## Computed density, estimated Vickers hardness and transverse speed of sound for crystals that contain gallium

The table lists the calculated density, estimated Vickers hardness and transverse speed of sound of 13 crystals that contain gallium, obtained with PET-MAD-S 1.6 in UPET.

| crystal | structure | density (g/cm³) | estimated Vickers hardness (GPa) | transverse speed of sound (km/s) |
|---|---|---|---|---|
| GaIn2N3 | Imm2 | 6.71 | 10.3 | 3.19 |
| Ga3InSb4 | P-43m | 5.53 | 3.9 | 2.16 |
| GaSb | zinc blende | 5.50 | 4.3 | 2.29 |
| Ga2In4Sb3P3 | C2 | 5.24 | 4.4 | 2.36 |
| AlGa4InAs6 | C222 | 5.08 | 5.6 | 2.71 |
| Ga8Sb3As2P3 | P3m1 | 5.04 | 5.7 | 2.75 |
| Al2Ga2Sb3As | R3m | 4.78 | 4.8 | 2.57 |
| Al2Ga2SbAs3 | R3m | 4.61 | 5.6 | 2.84 |
| Al2Ga4SbAs3P2 | Cm | 4.47 | 6.2 | 3.02 |
| Al3GaSbAs3 | R3m | 4.22 | 5.5 | 2.94 |
| AlGa3SbP3 | Pmm2 | 4.20 | 6.5 | 3.20 |
| AlGaPN | Pc | 3.86 | 9.7 | 4.08 |
| GaB3P4 | Cm | 3.47 | 16.8 | 5.67 |

Among these crystals, GaB3P4 has the highest transverse speed of sound, at 5.67 km/s, and Ga3InSb4 the lowest transverse speed of sound, at 2.16 km/s. A higher estimated Vickers hardness mostly goes with a higher transverse speed of sound.

Against this tendency, Ga8Sb3As2P3 has a higher estimated Vickers hardness than Al3GaSbAs3 (5.7 GPa and 5.5 GPa) and still a lower transverse speed of sound (2.75 km/s and 2.94 km/s). The mean transverse speed of sound is 2.68 km/s for the 9 crystals that contain antimony and 3.91 km/s for the others.